For 10 point defects in crystals that contain gallium, the maximum gap near the Fermi level, change in volume per atom and distance to the site's neighbours were calculated with PBE using VASP, and the table gives the results.

```
crystal,crystal structure,defect,max. gap near the Fermi level (eV),change in volume (%),mean distance to neighbours (Å)
InGaZnO4,R3m,14.3% Si,1.101,-0.268,1.777
MgGaInO4,R3m,"Li-doped, cell of 28 atoms",1.806,-0.016,2.039
Al2Ga2SiO8,Cm,"Ge-doped, cell of 26 atoms",2.219,3.625,2.071
ScGaO3,R3c,"W-doped, cell of 40 atoms",2.973,1.266,2.108
Sc2GaInN4,Pmm2,"C-doped, cell of 32 atoms",1.425,0.756,2.285
Ga5InP6,P3m1,20% Zn,0.608,-0.426,2.396
AlGa3As3P,Cm,"Zn-doped, cell of 32 atoms",0.614,-0.204,2.435
Al3GaAs3P,R3m,"In-doped, cell of 32 atoms",1.189,1.414,2.578
Ga4In3As2P5,Cm,16.7% Sn,0.325,1.191,2.626
GaAlSb2,P-4m2,"Sn-doped, cell of 32 atoms",0.260,0.061,2.659
```

As the maximum gap near the Fermi level increases, the distance to the site's neighbours mostly decreases. Compare W-doped ScGaO3 with InGaZnO4 with 14.3% Si: the maximum gap near the Fermi level is 2.973 eV against 1.101 eV, while the distance to the site's neighbours is 2.108 Å against 1.777 Å, so W-doped ScGaO3 has the larger distance to the site's neighbours despite the larger maximum gap near the Fermi level.

At 2.973 eV, the maximum gap near the Fermi level of W-doped ScGaO3 is the largest in the set, and at 0.260 eV, that of Sn-doped GaAlSb2 is the smallest. Averaged over the 4 crystals that contain oxygen, the maximum gap near the Fermi level is 2.025 eV, against 0.737 eV for the rest.